Here are the distance to the site's neighbours and change in volume per atom I calculated for 7 point defects in crystals that contain tellurium, using PBE+D3(BJ) as implemented in VASP 6.6.1.

| crystal | crystal structure | defect | mean distance to neighbours (Å) | change in volume (%) |
|---|---|---|---|---|
| Mo4TeS7 | Pm | 25% Fe | 2.397 | −2.2 |
| TaMoTe2Se2 | Cm | Cl-doped, cell of 24 atoms | 2.516 | 0.0 |
| WMoTe2S2 | P3m1 | 8.33% Cl | 2.537 | 0.2 |
| Hf2TeSe3 | P3m1 | S-doped, cell of 24 atoms | 2.567 | −0.6 |
| ZrTe2 | CdI2 type | 25% Br, −0.75% biaxial strain in the (0001) plane | 2.809 | 0.8 |
| Sb2Te3 | R-3m | As-doped, cell of 35 atoms | 2.958 | −1.8 |
| PtSnTe4 | P2/m | In-doped, cell of 24 atoms | 2.966 | −0.3 |

The change in volume per atom ranges from −2.2 % for Mo4TeS7 with 25% Fe up to 0.8 % for ZrTe2 with 25% Br. In this set of crystals, knowing the change in volume per atom tells you little about the distance to the site's neighbours.